I ran PBEsol calculations in the unnamed code for 8 crystals of space group I4_1/amd. The table gives the resulting density of states near the Fermi level and product of resistivity and mean free path for each of them.

```
crystal  DOS within 0.2 eV of the Fermi level (states/eV per atom)  resistivity × mean free path (×10⁻¹⁶ Ω m²)
AlPt                                                          0.19                                       14.21
TiAg                                                          1.01                                       11.64
Al                                                            0.49                                        4.79
CuPt                                                          0.80                                       12.24
Al2N                                                          0.38                                        9.72
CaSi2                                                         0.26                                       21.68
Sc2O                                                          0.76                                       17.69
W2N                                                           0.57                                        8.27
```

Sorting the table by density of states near the Fermi level does not bring the product of resistivity and mean free path values into any recognizable order. The largest product of resistivity and mean free path in the table belongs to CaSi2 (21.68 ×10⁻¹⁶ Ω m²), the smallest to Al (4.79 ×10⁻¹⁶ Ω m²).